# Worked example: elastic constant C33 and Young's modulus of crystals of four elements

The table below lists the elastic constant C33 and Young's modulus of 10 crystals of four elements, all calculated with MACE-MPA-0 in MACE.

| crystal | C33 (GPa) | Young's modulus (GPa) |
|---|---|---|
| LaFePtGe2 (I-4m2) | 129.60 | 118.5 |
| YAlFe3Si (P6_3/mmc) | 236.70 | 200.5 |
| ZrCo6Si3Ge3 (P-6m2) | 477.90 | 255.6 |
| HfVSiC (R3m) | 167.39 | 153.5 |
| ScNbSi2O8 (I-4m2) | 445.31 | 226.7 |
| Zr3NbC2N2 (R-3m) | 431.26 | 395.1 |
| Ta5NbV2S12 (P321) | 184.29 | 178.6 |
| TiTa2SiC2 (I4mm) | 298.51 | 210.7 |
| Sr3HfMoO7 (I4mm) | 222.64 | 162.0 |
| Be3CdTe2S2 (R3m) | 125.60 | 66.7 |

The elastic constant C33 is highest for ZrCo6Si3Ge3, at 477.90 GPa, and lowest for Be3CdTe2S2, at 125.60 GPa. Crystals with a higher elastic constant C33 mostly have a higher Young's modulus as well, although this is a tendency rather than a strict rule. The tendency does not hold for ZrCo6Si3Ge3 and Zr3NbC2N2. The elastic constant C33 of ZrCo6Si3Ge3 is higher, 477.90 GPa against 431.26 GPa, but its Young's modulus, 255.6 GPa, is lower than that of Zr3NbC2N2, 395.1 GPa. Split the table into the 3 crystals that contain niobium and the rest. The mean elastic constant C33 is 353.62 GPa in the first group and 236.91 GPa in the second.